# Table of mean nearest-neighbour distance, ionisation energy and electron affinity for films that contain oxygen

Listed here are 9 films that contain oxygen with their mean nearest-neighbour distance, ionisation energy and electron affinity. The values were calculated with r2SCAN, using VASP.

| crystal | crystal structure | film | mean nearest-neighbour distance (Å) | ionisation energy (eV) | electron affinity (eV) |
|---|---|---|---|---|---|
| HfTiO4(010) | P2_12_12 | 10.1 Å | 1.90 | 7.03 | 3.8 |
| BaMgC2O6(11-20) | R-3m | 7.5 Å | 1.50 | 6.75 | 2.3 |
| Ta2O5(010) | Pmmn | 19.5 Å | 1.92 | 5.86 | 4.4 |
| NaIO4(001) | I4_1/a | 11.7 Å | 1.89 | 8.68 | 5.9 |
| LiInSi2O6(001) | C2/c | 5.1 Å | 1.68 | 6.23 | 4.4 |
| TiGeO4(100) | I-4m2 | 7.4 Å | 1.83 | 7.59 | 4.2 |
| ScOF(010) | P2_1/c | 5.1 Å | 1.96 | 3.97 | 0.9 |
| Cs2O(11-20) | R-3m | 4.1 Å | 2.65 | 1.95 | 0.9 |
| AgReO4(001) | I4_1/a | 11.3 Å | 1.87 | 7.32 | 5.1 |

A larger electron affinity generally goes with a higher ionisation energy in this table, with some exceptions. The tendency does not hold for Ta2O5(010) and HfTiO4(010). With an electron affinity of 4.4 eV, Ta2O5(010) exceeds HfTiO4(010) (3.8 eV), while its ionisation energy of 5.86 eV is lower than the 7.03 eV of HfTiO4(010).